Listed: elastic constant C44 and elastic constant C11 of 13 crystals of three elements, computed with PBEsol in VASP 6.6.1. The mean atomic mass is not a calculated result. It follows from the formula.

```
crystal      structure  C44 (GPa)  C11 (GPa)  mean atomic mass (u)
Ta3NbC4         P4/mmm        174     611.76                 85.47
Si3GeC4           P3m1        149     473.03                 25.62
PtRhSi    half-Heusler         58     436.56                108.69
TaNbC2           P-4m2         80     333.42                 74.47
Nb2Al3Ni      P6_3/mmc        112     317.45                 54.24
NbAlNi2        Heusler         88     238.46                 59.32
MgIn2O4         spinel         72     201.19                 45.42
ScAlP2          P4/mmm         35     193.10                 33.47
NaScS2            R-3m         32     122.08                 33.02
InTlS2            R-3m         27      91.54                 95.83
Li3BiO4          I-42m         44      71.86                 36.72
Mg2PBr           P-6m2         23      56.78                 39.87
Rb2PtH4         I4/mmm          8      21.49                 52.86
```

At 611.76 GPa, the elastic constant C11 of Ta3NbC4 is the highest in the table. The lowest is that of Rb2PtH4, at 21.49 GPa. A tendency is seen: as the elastic constant C44 rises, the elastic constant C11 mostly rises with it.

Compare NbAlNi2 (elastic constant C44 88 GPa, elastic constant C11 238.46 GPa) with PtRhSi (elastic constant C44 58 GPa, elastic constant C11 436.56 GPa). NbAlNi2 has the higher elastic constant C44, yet the lower elastic constant C11. Another exception is given by Li3BiO4 and NaScS2. The elastic constant C44 of Li3BiO4 is higher, at 44 GPa against 32 GPa, but its elastic constant C11 of 71.86 GPa is lower than that of NaScS2, which is 122.08 GPa. Averaged over the 3 crystals that contain carbon, the elastic constant C11 is 472.74 GPa. Over the remaining crystals it is 175.05 GPa.